Table of change in volume per atom and substitution energy for point defects in crystals that contain sulfur

We calculated the change in volume per atom and substitution energy of 10 point defects in crystals that contain sulfur with LDA, using GPAW 26.7.0, and collected the results in the table below.

\begin{tabular}{lrrrr}
\hline
crystal & crystal structure & defect & change in volume (\%) & substitution energy (eV) \\
\hline
Y4P2S3 & P-6m2 & F-doped, cell of 27 atoms & -3.654 & -2.7 \\
ZnCd3S4 & P-43m & Cu-doped, cell of 32 atoms & -2.360 & 1.3 \\
ZnCdSeS & P3m1 & Ga-doped, cell of 36 atoms & 0.007 & 0.9 \\
ZrSnS4 & Imma & Se-doped, cell of 24 atoms & 0.564 & 0.4 \\
MgHgS2 & R3m & Ga-doped, cell of 28 atoms & 0.684 & 2.3 \\
MgZn2S3 & P3m1 & Ga-doped, +1\% biaxial strain in the (0001) plane, cell of 24 atoms & 0.736 & 1.5 \\
CuS2 & Pa-3 & Br-doped, cell of 24 atoms & 1.886 & 0.7 \\
Mg3SeS2 & P-3m1 & Te-doped, cell of 24 atoms & 2.477 & 1.4 \\
ZnS & R3m & Sb-doped, cell of 24 atoms & 3.058 & 3.3 \\
ZrSO & P2\_13 & Cl-doped, cell of 24 atoms & 4.857 & 5.0 \\
\hline
\end{tabular}

Broadly speaking, the crystals whose change in volume per atom is larger are also the ones whose substitution energy is higher. One exception is Se-doped ZrSnS4 compared with Cu-doped ZnCd3S4: Se-doped ZrSnS4 has the larger change in volume per atom of the two (0.564 % against -2.360 %), yet its substitution energy is lower (0.4 eV against 1.3 eV). We see this again when comparing Br-doped CuS2 with Ga-doped MgHgS2. The change in volume per atom is 1.886 % for Br-doped CuS2 and 0.684 % for Ga-doped MgHgS2, and the substitution energy is 0.7 eV and 2.3 eV respectively, so Br-doped CuS2 combines the larger change in volume per atom with the lower substitution energy of the two. The largest change in volume per atom in the table belongs to Cl-doped ZrSO (4.857 %), and the smallest to F-doped Y4P2S3 (-3.654 %). The defects are neutral, and their energies are for atoms exchanged with the pure elements.